### Calculated minimum direct gap, ionisation energy and electron affinity of films that contain arsenic

This table contains 15 films that contain arsenic. Their minimum direct gap, ionisation energy and electron affinity were computed in CP2K 2026.2 with PBE. All calculations were performed on structures previously relaxed with PBEsol.

| crystal | crystal structure | film | minimum direct gap (eV) | ionisation energy (eV) | electron affinity (eV) |
|---|---|---|---|---|---|
| RbYCdAs2(010) | Cmc2_1 | 15.0 Å | 0.37 | 3.434 | 3.071 |
| Ga5SbAs4(010) | Imm2 | 10.2 Å | 0.61 | 4.526 | 4.181 |
| SrCd2As2(10-11) | P-3m1 | 10.2 Å | 0.61 | 3.806 | 3.191 |
| BaZn2As2(101) | – | 8 Å, As at the surface | 0.67 | 4.416 | 3.789 |
| Al3In2AsP4(100) | Imm2 | 6.0 Å | 0.78 | 5.537 | 5.021 |
| Ga5SbAs2P2(100) | Imm2 | 4.0 Å | 0.85 | 4.659 | 3.806 |
| In6AsP5(010) | Cm | 18.8 Å | 0.87 | 5.192 | 4.323 |
| Ga5Sb3As2(11-20) | R3m | 8.4 Å | 1.04 | 4.562 | 3.820 |
| SrZnCdAs2(11-20) | P3m1 | 4.3 Å | 1.12 | 4.342 | 3.220 |
| ZnGeAs2(11-20) | R3m | 4.0 Å | 1.14 | 5.375 | 4.335 |
| Si15As2N18(0001) | – | 7 Å, As at the surface | 1.28 | 5.335 | 4.061 |
| Al2Ga2InAs5(11-20) | R3m | 8.1 Å | 1.38 | 5.072 | 4.028 |
| Al4InAs3P2(11-20) | R3m | 8.0 Å | 1.47 | 5.477 | 4.264 |
| Al3Ga2Sb2As3(11-20) | R3m | 4.2 Å | 1.65 | 5.243 | 3.716 |
| In3SbAsP(11-20) | P3m1 | 4.4 Å | 1.69 | 5.129 | 3.626 |

The electron affinity ranges from 3.071 eV for RbYCdAs2(010) to 5.021 eV for Al3In2AsP4(100). A tendency is seen for the ionisation energy to rise with the electron affinity: a larger electron affinity mostly goes with a higher ionisation energy. This tendency is not followed by Ga5SbAs4(010) and Al3Ga2Sb2As3(11-20). Although Ga5SbAs4(010) has the larger electron affinity (4.181 eV, compared with 3.716 eV for Al3Ga2Sb2As3(11-20)), its ionisation energy of 4.526 eV is lower than the 5.243 eV of Al3Ga2Sb2As3(11-20).